We calculated the heat capacity at 300 K, transverse speed of sound and minimum optical phonon frequency of 11 crystals of the Cu3Au type with PET-OMAD-S, using UPET. The results are collected in the table.

| crystal | isobaric heat capacity at 300 K (J/(K·mol of atoms)) | transverse speed of sound (km/s) | min. optical phonon at Γ (cm⁻¹) |
|---|---|---|---|
| LaPb3 | 26.1 | 0.902 | 50.8 |
| Pt3Pb | 25.5 | 1.549 | 83.4 |
| Ni3Pb | 24.3 | 2.248 | 106.2 |
| HfZn3 | 24.3 | 2.281 | 107.1 |
| Al3Ag | 24.3 | 2.629 | 114.0 |
| AuPt3 | 24.7 | 1.381 | 115.3 |
| YPd3 | 24.7 | 2.375 | 126.5 |
| NiW3 | 24.1 | 1.996 | 137.3 |
| Ni3Sn | 23.9 | 2.914 | 146.7 |
| Ni3Ge | 23.7 | 3.142 | 173.0 |
| Ni3Si | 22.8 | 3.646 | 205.3 |

LaPb3 came out with the highest heat capacity at 300 K, 26.1 J/(K·mol of atoms), while Ni3Si had the lowest heat capacity at 300 K, 22.8 J/(K·mol of atoms). On the whole, the minimum optical phonon frequency tended to be lower where the heat capacity at 300 K was higher. Comparing AuPt3 with Ni3Pb gave an exception. AuPt3 had a higher heat capacity at 300 K, 24.7 J/(K·mol of atoms) against 24.3 J/(K·mol of atoms), and still a minimum optical phonon frequency that was higher, 115.3 cm⁻¹ against 106.2 cm⁻¹.